**Calculated surface energy and mean nearest-neighbour distance of films that contain silicon**

For 10 films that contain silicon, the surface energy and mean nearest-neighbour distance were calculated with MACE-MPA-0 in MACE 0.3.16. The values are collected in the following table.

| crystal | crystal structure | film | surface energy (J/m²) | mean nearest-neighbour distance (Å) |
|---|---|---|---|---|
| VCo2MoSi2(100) | Pmn2_1 | 5.3 Å | 2.7 | 2.301 |
| Al2Si(10-10) | CdI2 type | 22.2 Å | 0.7 | 2.677 |
| NbWSi4(100) | C2/m | 16.1 Å | 2.0 | 2.603 |
| Cr3Si(110) | Fm-3m | 8.0 Å | 2.5 | 2.418 |
| Co3Si2(11-20) | P-6m2 | 5.6 Å | 1.9 | 2.291 |
| NiSi(100) | Pnma | 7.7 Å | 2.0 | 2.291 |
| MnAlCoSi(110) | F-43m | 5.9 Å | 1.5 | 2.404 |
| Mo2Si3Ge(010) | Amm2 | 9.1 Å | 1.8 | 2.568 |
| ZrSiC2(11-20) | P6_3mc | 6.6 Å | 0.8 | 1.896 |
| TaSiC2(11-20) | R3m | 4.8 Å | 1.8 | 1.890 |

The mean nearest-neighbour distance ranges from 1.890 Å for TaSiC2(11-20) to 2.677 Å for Al2Si(10-10). Knowing the surface energy of a crystal in this table gives no clear indication of its mean nearest-neighbour distance.